# Crystals that contain tantalum: density of states near the Fermi level and formation energy

For 7 crystals that contain tantalum, we calculated density of states near the Fermi level and formation energy with PBEsol, using VASP. The results are given in the following table. Unlike the other columns, the mean atomic mass is taken from the formula and not from the calculations.

| crystal | structure | DOS within 0.2 eV of the Fermi level (states/eV per atom) | formation energy (eV/atom) | mean atomic mass (u) |
|---|---|---|---|---|
| Ta2Nb3P5 | Immm | 0.628 | -0.6138 | 79.5 |
| HfTa2WC4 | R3m | 0.299 | -0.5853 | 96.5 |
| Ta3WSi2 | Fmm2 | 0.735 | -0.4859 | 130.5 |
| Ta5As4 | I4/m | 0.348 | -0.5507 | 133.8 |
| Ta3Ag | Pm-3n | 1.461 | 0.2268 | 162.7 |
| TiTaIr4 | F-43m | 1.296 | -0.2804 | 166.3 |
| Ta3Pt5W2 | P4/mmm | 0.696 | -0.4638 | 188.6 |

The formation energy and the density of states near the Fermi level tend to rise together: a higher formation energy usually comes with a higher density of states near the Fermi level. An exception is found in HfTa2WC4 and Ta2Nb3P5. The formation energy is -0.5853 eV/atom for HfTa2WC4 and -0.6138 eV/atom for Ta2Nb3P5, so HfTa2WC4 has the higher formation energy, while its density of states near the Fermi level, 0.299 states/eV per atom, is lower than that of Ta2Nb3P5, 0.628 states/eV per atom. The density of states near the Fermi level ranges from 0.299 states/eV per atom for HfTa2WC4 to 1.461 states/eV per atom for Ta3Ag.